The mean nearest-neighbour distance and surface energy of 9 films that contain zinc fill the table below. None of these numbers is measured. The chgnet package computes them all with CHGNet 0.3.0.

| crystal | crystal structure | film | mean nearest-neighbour distance (Å) | surface energy (J/m²) |
|---|---|---|---|---|
| MgZn3O4(010) | Amm2 | 11.9 Å | 1.935 | 2.103 |
| V2ZnAl(110) | P4/mmm | 3.7 Å | 2.572 | 1.419 |
| ZnCdO2(11-20) | R3m | 5.1 Å | 1.982 | 0.542 |
| Ca2Zn2SeS3(11-20) | P3m1 | 8.3 Å | 2.453 | 0.284 |
| ZnSe(10-10) | wurtzite | 10.5 Å | 2.432 | 0.275 |
| Zn2BeTeSe2(11-20) | P3m1 | 4.0 Å | 2.307 | 0.234 |
| Zn4CdSe5(100) | I-4m2 | 8.1 Å | 2.458 | 0.222 |
| Mg3ZnCd2Te6(010) | Cm | 6.8 Å | 2.712 | 0.151 |
| ZnTe(110) | zinc blende | 13.1 Å | 2.638 | 0.088 |

Sort the crystals by mean nearest-neighbour distance, and their surface energies mostly run the other way. Compare V2ZnAl(110) with Zn2BeTeSe2(11-20). The mean nearest-neighbour distance is larger for V2ZnAl(110), 2.572 Å against 2.307 Å, and still the surface energy of V2ZnAl(110) is higher: 1.419 J/m² against 0.234 J/m². The highest surface energy belongs to MgZn3O4(010) (2.103 J/m²) and the lowest to ZnTe(110) (0.088 J/m²).